### Crystals of space group Imm2 that contain nitrogen: lattice parameter a and density

Calculations with AM05 in VASP gave lattice parameter a and density for 9 crystals of space group Imm2 that contain nitrogen, as tabulated below.

| crystal | a (Å) | density (g/cm³) |
|---|---|---|
| Ga3P2N | 3.623 | 4.70 |
| B3P2N | 2.988 | 3.16 |
| TaNbN2 | 2.933 | 11.72 |
| ZrWN2 | 2.921 | 11.54 |
| WMoN2 | 2.842 | 12.84 |
| CrWN2 | 2.802 | 12.07 |
| VWN2 | 2.797 | 11.84 |
| AlWN2 | 2.786 | 10.46 |
| B3PN2 | 2.769 | 3.32 |

In this table, density and lattice parameter a show no clear relation. Of all entries, Ga3P2N shows the largest lattice parameter a and B3PN2 the smallest: 3.623 Å against 2.769 Å. The 3 crystals that contain phosphorus have a mean lattice parameter a of 3.127 Å. The others average 2.847 Å.